# Computed minimum optical phonon frequency and elastic constant C13 of crystals of space group R-3m

The table lists 16 crystals of space group R-3m together with their minimum optical phonon frequency and elastic constant C13, calculated with rigid-ion Morse in LAMMPS.

| crystal | min. optical phonon at Γ (cm⁻¹) | C13 (GPa) |
|---|---|---|
| AlCuO2 | -83.14 | 52.41 |
| SrCaO2 | 162.26 | 70.96 |
| SrCa3O4 | 113.16 | 79.86 |
| LiAlO2 | 297.98 | 81.37 |
| Mn3Co2O5 | 88.01 | 82.13 |
| Mg3ZnSn2O8 | 137.37 | 87.99 |
| Ca4ZnO5 | 44.96 | 91.57 |
| CaZn3O4 | 103.67 | 100.62 |
| Mg3ZnGe2O8 | 165.64 | 102.37 |
| Co2Ni3O5 | 98.53 | 103.56 |
| MgZn4O5 | 95.21 | 106.14 |
| Mg2Sc3AlO8 | 180.97 | 108.99 |
| Mg3ZnSi2O8 | 169.50 | 110.60 |
| Mg2ScAl3O8 | 191.00 | 122.02 |
| Zr4TiO10 | -83.78 | 225.17 |
| Zr3GeO8 | -163.21 | 236.22 |

The minimum optical phonon frequency ranges from -163.21 cm⁻¹ for Zr3GeO8 to 297.98 cm⁻¹ for LiAlO2. No systematic dependence of the minimum optical phonon frequency on the elastic constant C13 can be discerned among the crystals listed. The table reports imaginary phonon frequencies with a negative sign. A structure for which such a frequency appears is not stable in the form given. Whether each of these crystals can be synthesized is not decided by such calculations, and some are known only as computed structures.